## Crystals of three elements compared by transverse speed of sound, bulk modulus and density

Listed are 8 crystals of three elements together with their transverse speed of sound, bulk modulus and density. The values were calculated in SevenNet with SevenNet-l3i5.

| crystal | structure | transverse speed of sound (km/s) | bulk modulus (GPa) | density (g/cm³) |
|---|---|---|---|---|
| Mn4SeS3 | P3m1 | 2.0 | 66.10 | 3.501 |
| GaInP2 | R3m | 2.8 | 58.40 | 4.341 |
| SnPbTe2 | P4/mmm | 1.8 | 38.39 | 7.048 |
| CrMoC2 | R-3m | 3.6 | 323.61 | 7.461 |
| ZrWO4 | Pc | 2.9 | 205.91 | 7.848 |
| Ti3NbCo8 | R3m | 2.8 | 184.13 | 7.920 |
| ThBiSe | P4/nmm | 1.3 | 73.24 | 10.040 |
| TaW2N3 | P-6m2 | 2.7 | 360.20 | 15.760 |

A tendency can be seen for the bulk modulus to be higher in those crystals whose density is higher. An exception is ThBiSe compared with CrMoC2: its density is higher, 10.040 g/cm³ against 7.461 g/cm³, yet its bulk modulus, 73.24 GPa, is lower than the 323.61 GPa of CrMoC2. With 15.760 g/cm³, TaW2N3 shows the highest density of the set, while Mn4SeS3, with 3.501 g/cm³, shows the lowest.